Computed band gaps of crystals that contain phosphorus

For 7 crystals that contain phosphorus, the band gaps given here were obtained from calculations with PBEsol, performed in FLEUR MaX-R8.1. Prior to these calculations, the structures were relaxed with r2SCAN. The mean atomic mass follows from the formula of each compound and is included for reference, not as a calculated result.

| crystal | mean atomic mass (u) | band gap (eV) |
|---|---|---|
| BP (zinc blende) | 20.89 | 1.1 |
| BP (wurtzite) | 20.89 | 0.9 |
| AlIn2AsP2 (I-4m2) | 65.58 | 0.8 |
| NaLi2LaP2 (P-3m1) | 39.62 | 0.7 |
| Ca2SnPBr3 (P4/mmm) | 67.08 | 0.0 |
| AlGaPN (R3m) | 35.42 | 0.0 |
| Ta4CoP (P4/mcc) | 135.62 | 0.0 |

A larger band gap is, for the most part, accompanied by a lower mean atomic mass. One deviation concerns AlIn2AsP2 and AlGaPN. The band gap is larger for AlIn2AsP2, at 0.8 eV against 0.0 eV, but the mean atomic mass of AlIn2AsP2, 65.58 u, is higher than that of AlGaPN, 35.42 u.